**Table of surface energy and mean nearest-neighbour distance, films that contain silver**

The table below lists the surface energy and mean nearest-neighbour distance of 12 films that contain silver, calculated with r2SCAN in VASP.

<table>
<tr><th>crystal</th><th>crystal structure</th><th>film</th><th>surface energy (J/m²)</th><th>mean nearest-neighbour distance (Å)</th></tr>
<tr><td>AgPbAsS3(001)</td><td>P2_1/c</td><td>3.6 Å</td><td>0.2</td><td>2.394</td></tr>
<tr><td>AgInTe2(110)</td><td>I-42d</td><td>9.1 Å</td><td>0.3</td><td>2.750</td></tr>
<tr><td>InAg3(10-10)</td><td>P-3m1</td><td>10.4 Å</td><td>0.5</td><td>2.859</td></tr>
<tr><td>InAg2Au(11-20)</td><td>P3m1</td><td>7.5 Å</td><td>0.6</td><td>2.811</td></tr>
<tr><td>ZnAg3(0001)</td><td>P6_3/mmc</td><td>9.3 Å</td><td>0.9</td><td>2.836</td></tr>
<tr><td>Ag5Au4(110)</td><td>I4/mmm</td><td>6.1 Å</td><td>1.0</td><td>2.863</td></tr>
<tr><td>NiAg2Sn(100)</td><td>P4/nmm</td><td>4.2 Å</td><td>1.0</td><td>2.626</td></tr>
<tr><td>Ag2O(11-20)</td><td>CdI2 type</td><td>4.6 Å</td><td>1.1</td><td>2.250</td></tr>
<tr><td>YAg(110)</td><td>CsCl type</td><td>12.7 Å</td><td>1.1</td><td>3.058</td></tr>
<tr><td>ScAgGe(10-10)</td><td>P-62m</td><td>7.9 Å</td><td>1.4</td><td>2.680</td></tr>
<tr><td>AlAgO2(010)</td><td>Pna2_1</td><td>3.4 Å</td><td>1.5</td><td>1.812</td></tr>
<tr><td>AgW2(001)</td><td>Fmmm</td><td>20.8 Å</td><td>4.1</td><td>2.714</td></tr>
</table>

YAg(110) shows the largest mean nearest-neighbour distance, 3.058 Å, whereas AlAgO2(010) shows the smallest, 1.812 Å. For these crystals, knowing the mean nearest-neighbour distance gives little indication of the surface energy.